# Band gaps for a set of crystals of space group P4_2/nmc

We calculated the band gaps of 6 crystals of space group P4_2/nmc with PBE. The calculations used CP2K. The table gives the results. Structural relaxation was done separately, with PBEsol. The column for mean atomic mass is derived from the formula rather than calculated.

```
crystal  mean atomic mass (u)  band gap (eV)
ZrO2                       41           4.11
TiO2                       27           2.43
Zn3P2                      52           0.30
Cd3As2                     97           0.00
Al4Te                      47           0.00
Zn3Sb2                     88           0.00
```

In most cases, a higher mean atomic mass goes with a smaller band gap. ZrO2 and TiO2 go against this trend. The mean atomic mass of ZrO2 is higher (41 u against 27 u). Yet its band gap is larger: 4.11 eV against 2.43 eV.